# Calculated formation energy, volume per atom and minimum direct gap for crystals that contain tellurium

This table covers 9 crystals that contain tellurium. It gives their formation energy, volume per atom and minimum direct gap, calculated with revTPSS. The program was VASP. Unlike the other columns, the mean atomic mass follows from the formula.

```
crystal           formation energy (eV/atom)  volume per atom (Å³)  minimum direct gap (eV)  mean atomic mass (u)
Li2ZrTeO6 (R3)                         -2.15                 10.80                      3.6                    33
Li2HfTeO6 (R3)                         -2.19                 10.64                      3.8                    42
Ga2TeS2 (I4_1md)                       -0.58                 25.69                      2.3                    66
Ge4SnTe4Se (Cm)                        -0.17                 26.89                      0.4                   100
GePbTeS (R3m)                          -0.29                 26.64                      0.5                   110
CdTe (wurtzite)                        -0.36                 35.22                      0.9                   120
CdPbTeSe (R3m)                         -0.42                 28.19                      0.9                   132
Pb4TeSeS2 (C2/m)                       -0.51                 28.74                      0.5                   137
HgPb4Te4Se (R3m)                       -0.32                 31.78                      0.8                   162
```

The formation energy ranges from -2.19 eV/atom for Li2HfTeO6 to -0.17 eV/atom for Ge4SnTe4Se. In most cases a higher formation energy goes with a smaller minimum direct gap. This is a tendency, not a law. An exception: CdTe has a higher formation energy than Pb4TeSeS2 (-0.36 eV/atom against -0.51 eV/atom). Its minimum direct gap is larger all the same (0.9 eV against 0.5 eV). Of the crystals listed, 4 contain selenium. Mean formation energy: -0.35 eV/atom. Mean for the remainder: -1.11 eV/atom.